## Calculated density, mean nearest-neighbour distance and band gap of crystals of space group P1

For 17 crystals of space group P1, we calculated the density, mean nearest-neighbour distance and band gap using PBEsol as implemented in VASP, and the results are collected here.

| crystal | density (g/cm³) | mean nearest-neighbour distance (Å) | band gap (eV) |
|---|---|---|---|
| AlAgTeS | 4.91 | 2.4211 | 0.969 |
| MnReSb8 | 7.88 | 2.6004 | 0.000 |
| HfSi2Ge2Sn3O16 | 3.96 | 1.7343 | 2.970 |
| AlGa7In4As6P6 | 4.83 | 2.4310 | 0.308 |
| Cu3AgGe2S6 | 4.68 | 2.2550 | 0.000 |
| La2YScBe4O10 | 5.26 | 1.7531 | 4.228 |
| AlGa3In2Sb3As3 | 5.31 | 2.5556 | 0.000 |
| AlGa2As2P | 4.39 | 2.4028 | 1.189 |
| Al3GaIn4As4P4 | 4.47 | 2.4446 | 0.926 |
| MgZnCd2TeSe3 | 5.11 | 2.5353 | 1.023 |
| Zn2CdHg7Te10 | 7.33 | 2.7446 | 0.000 |
| Zn2Ag4Si2S7O | 4.55 | 2.1497 | 1.576 |
| AlGa6InAs2P6 | 4.35 | 2.3752 | 1.218 |
| TiGe3N4O2 | 4.02 | 1.7959 | 2.857 |
| Re2MoSe4 | 8.99 | 2.5157 | 0.944 |
| Y2Sc6AlGaN10 | 4.96 | 2.1671 | 0.276 |
| Mg3Zn2Cd5Se4S6 | 4.38 | 2.4469 | 1.231 |

The 4 crystals that contain oxygen have a mean band gap of 2.908 eV, compared with 0.622 eV for the rest. The mean nearest-neighbour distance and the band gap broadly move in opposite directions: where the mean nearest-neighbour distance is larger, the band gap is mostly smaller. Compare MgZnCd2TeSe3 and Cu3AgGe2S6: the mean nearest-neighbour distance is larger for MgZnCd2TeSe3 (2.5353 Å against 2.2550 Å), while the band gap of MgZnCd2TeSe3 is larger (1.023 eV against 0.000 eV).